**Table of formation energy, mean nearest-neighbour distance and density for crystals that contain tin**

The table below gives the formation energy, mean nearest-neighbour distance and density of 16 crystals that contain tin, calculated with PBEsol in VASP. Unlike the other values, the mean atomic mass is fixed by the formula and was not calculated.

```
crystal               formation energy (eV/atom)  mean nearest-neighbour distance (Å)  mean atomic mass (u)  density (g/cm³)
AgAu3Sn4 (Pmma)                           -0.159                                 2.81                   147           10.823
Ag2AuSn2 (Aea2)                            0.037                                 2.76                   130           10.130
In5Au3Sn3Sb (Amm2)                        -0.118                                 2.85                   137            8.899
ZrSnPb2O6 (P4/mmm)                        -2.002                                 2.21                    72            8.614
NiRuSn8 (I-4c2)                           -0.150                                 2.71                   111            8.241
Cu2WSnO6 (R-3)                            -1.422                                 1.96                    53            7.973
GaCuSn2O6 (R3)                            -1.476                                 2.00                    47            6.815
ScCdSn (P-62m)                            -0.356                                 2.87                    92            6.809
Sr2ZrSnO6 (I4/m)                          -2.894                                 2.17                    48            5.915
MgZnSn6O8 (P1)                            -1.449                                 2.09                    58            5.648
Sn4Te3SeS4 (Cm)                           -0.273                                 2.69                    89            5.503
Mg2Sn3O5 (I-4m2)                          -1.646                                 2.04                    48            4.932
Cs2SnPbBr3Cl3 (Pmmm)                      -1.436                                 3.04                    94            4.204
KLaSn2S6 (P4/mmm)                         -0.889                                 2.68                    61            4.123
SiSn3O8 (P3)                              -1.698                                 1.80                    43            3.305
CsKSnCl6 (F-43m)                          -1.550                                 2.70                    56            3.188
```

The values of mean nearest-neighbour distance span the interval between SiSn3O8, with 1.80 Å, and Cs2SnPbBr3Cl3, with 3.04 Å. On the whole, a higher mean atomic mass goes with a larger mean nearest-neighbour distance. Compare AgAu3Sn4 with Cs2SnPbBr3Cl3: the mean atomic mass is 147 u for AgAu3Sn4 and 94 u for Cs2SnPbBr3Cl3, so higher for AgAu3Sn4, whereas the mean nearest-neighbour distance of AgAu3Sn4, 2.81 Å, is smaller than that of Cs2SnPbBr3Cl3, 3.04 Å.